Maximum zone-centre phonon frequency without LO shift and elastic constant C33 calculated for crystals of space group P3m1

For 9 crystals of space group P3m1, the maximum zone-centre phonon frequency without LO shift and elastic constant C33 were computed at the PET-OMAD-S level with UPET. The results are collected in the table.

| crystal | max. phonon at Γ, no LO shift (cm⁻¹) | C33 (GPa) |
|---|---|---|
| TaSi7C8 | 887.5 | 488 |
| AlWN2 | 843.7 | 614 |
| TaNb3Si2C6 | 789.1 | 376 |
| AlB5Sb6 | 593.3 | 189 |
| Al2In2Sb3P | 403.2 | 106 |
| Ga2InSbAs2 | 243.3 | 107 |
| HgPb2TeS2 | 210.5 | 22 |
| Ag9Au5 | 170.1 | 193 |
| Cd2HgTe2Se | 164.8 | 71 |

Crystals with a higher maximum zone-centre phonon frequency without LO shift tend to have a higher elastic constant C33 as well. This tendency is not followed by Al2In2Sb3P and Ag9Au5. Although Al2In2Sb3P has the higher maximum zone-centre phonon frequency without LO shift (403.2 cm⁻¹ against 170.1 cm⁻¹), its elastic constant C33 is lower (106 GPa against 193 GPa). The elastic constant C33 ranges from 22 GPa for HgPb2TeS2 to 614 GPa for AlWN2.